Crystals that contain titanium: band gap and volume per atom

This table contains 12 crystals that contain titanium with their band gap and volume per atom, calculated with PBEsol+U in the unnamed code. Mean atomic masses are obtained from the formulas and are independent of the calculations.

| crystal | band gap (eV) | volume per atom (Å³) | mean atomic mass (u) |
|---|---|---|---|
| ZrTi3O8 (I-42m) | 2.785 | 10.2 | 30.23 |
| ZrHfTi2O8 (I-4) | 3.462 | 10.6 | 41.12 |
| Zr2HfTiO8 (P-4m2) | 2.818 | 10.7 | 44.73 |
| HfTiO4 (I4_1/a) | 3.518 | 10.5 | 48.39 |
| KLuTi2O6 (Amm2) | 2.590 | 11.7 | 40.58 |
| TiTa2NbO8 (C2/m) | 0.000 | 11.5 | 52.56 |
| ZrHf2TiO8 (C222) | 3.267 | 13.4 | 52.01 |
| Ba2ZrTiO6 (P4/mmm) | 2.211 | 13.6 | 50.97 |
| Ba2TiPbO6 (P4/mmm) | 0.164 | 14.1 | 62.57 |
| Hf2TiNbO8 (C2/m) | 1.714 | 12.0 | 52.15 |
| Zr2HfTiSe8 (P-4m2) | 0.211 | 22.7 | 86.71 |
| Zr2HfTiS8 (P-4m2) | 0.687 | 19.4 | 55.44 |

The largest value of volume per atom belongs to Zr2HfTiSe8 (22.7 Å³), the smallest to ZrTi3O8 (10.2 Å³). A higher mean atomic mass mostly goes with a larger volume per atom. The tendency does not hold for HfTiO4 compared with KLuTi2O6. Although HfTiO4 has the higher mean atomic mass (48.39 u, against 40.58 u for KLuTi2O6), its volume per atom of 10.5 Å³ is smaller than the 11.7 Å³ of KLuTi2O6. The tendency also fails for TiTa2NbO8 relative to Ba2ZrTiO6. With mean atomic mass values of 52.56 u and 50.97 u, TiTa2NbO8 has the higher mean atomic mass, whereas its volume per atom of 11.5 Å³ is smaller than the value of 13.6 Å³ for Ba2ZrTiO6. Volume per atom increases at every step down the group in the series Zr2HfTiO8 10.7 Å³, Zr2HfTiS8 19.4 Å³, Zr2HfTiSe8 22.7 Å³.